I calculated the volume per atom and minimum direct gap for 17 crystals of space group R3m with WC, using SIESTA, and list the results below.

```
crystal      volume per atom (Å³)  minimum direct gap (eV)
ZnAlSbSe                    26.55                      0.2
HgZnTe2                     30.81                      0.3
Al2SbAs                     26.28                      0.5
AlInAs2                     25.87                      0.5
Al7Sb2As2P3                 23.84                      0.7
Zn3Cd2Se2S3                 23.11                      0.8
AlIn3P4                     24.45                      1.0
Si9Ge                       20.57                      1.3
B5Sb2P3                     14.31                      1.3
MgCdTe2                     34.16                      1.4
Zn3Cd2SeS4                  21.85                      1.4
Zn5Se4S                     21.73                      1.4
Mg2ZnCdO4                   10.44                      1.5
BaTiO3                      12.78                      2.5
PbZrO3                      14.53                      2.9
KClO3                       15.82                      4.5
BaHfO2F2                    14.32                      4.6
```

As a rule, a larger minimum direct gap goes with a smaller volume per atom here, with some exceptions. The tendency does not hold for MgCdTe2 and Al7Sb2As2P3. Although MgCdTe2 has the larger minimum direct gap, 1.4 eV compared with 0.7 eV, its volume per atom of 34.16 Å³ is larger than the 23.84 Å³ of Al7Sb2As2P3. Another case I noted: the minimum direct gap of KClO3 is larger than that of B5Sb2P3 (4.5 eV and 1.3 eV), while its volume per atom, at 15.82 Å³, is larger than the 14.31 Å³ I obtained for B5Sb2P3. At the top end of minimum direct gap is BaHfO2F2 with 4.6 eV. At the bottom end is ZnAlSbSe with 0.2 eV.